The data set covers 16 sheets that contain titanium. Their mean nearest-neighbour distance and energy above the bulk are computed values, from MACE-MPA-0+D3(BJ) calculations run in MACE.

```
crystal             form  mean nearest-neighbour distance (Å)  energy above the bulk (J/m²)
TiNiCl6     single layer                                 2.37                          0.18
TiBrN       single layer                                 2.21                          0.26
HfTiN2Cl2   single layer                                 2.19                          0.29
TiRhCl6     single layer                                 2.39                          0.31
TiZnAs2S8   single layer                                 2.22                          0.35
TiS5        single layer                                 2.25                          0.36
Zr2HfTiS8   single layer                                 2.44                          0.36
Hf2TiS6         2 layers                                 2.47                          0.40
Hf4TiSnS12      2 layers                                 2.50                          0.40
ZrHf2TiS8       2 layers                                 2.49                          0.40
HfTiS4          2 layers                                 2.45                          0.42
Ti2Sn3S10       2 layers                                 2.49                          0.43
TiSn2Se2S4      2 layers                                 2.53                          0.45
TiSn2S6         2 layers                                 2.50                          0.46
Hf2TiSe3S3      2 layers                                 2.52                          0.49
Hf3TiSe7S       2 layers                                 2.57                          0.51
```

The highest energy above the bulk in the table belongs to Hf3TiSe7S (0.51 J/m²), and the lowest to TiNiCl6 (0.18 J/m²). Sorting the table by mean nearest-neighbour distance shows that the energy above the bulk is mostly higher where the mean nearest-neighbour distance is larger, though not in every case. TiNiCl6 and HfTiN2Cl2 go against this tendency. The mean nearest-neighbour distance of TiNiCl6 is larger (2.37 Å compared with 2.19 Å), but its energy above the bulk, at 0.18 J/m², is lower than the 0.29 J/m² of HfTiN2Cl2. The mean energy above the bulk is 0.42 J/m² for the 12 crystals that contain sulfur and 0.26 J/m² for those that do not.